# Calculated maximum atomic spin moments for crystals that contain manganese

For 10 crystals that contain manganese, the table gives the maximum atomic spin moments as calculated with r2SCAN. The calculations were run in VASP. Before these calculations, the structures had been relaxed with rev-vdW-DF2. The mean atomic mass in the table is not a result of the calculations. It follows directly from the formula.

```
crystal    structure  mean atomic mass (u)  max. spin moment of an atom (μB)
MnS2            Pa-3                    40                               1.2
Mn2GePbO6       P4mm                    49                               2.8
MnBiSe3         C2/m                   100                               3.3
Mn2PCl          P4mm                    44                               3.9
MnGa2S4          R3m                    46                               4.2
MnPS3           C2/m                    36                               4.4
MnBi2Te4        R-3m                   140                               4.4
TiMnBr2O2       Pmm2                    49                               4.4
MnGeCl6           R3                    43                               4.5
MnBr2           C2/m                    72                               4.5
```

In this table, the maximum atomic spin moment and the mean atomic mass are not related in any clear way.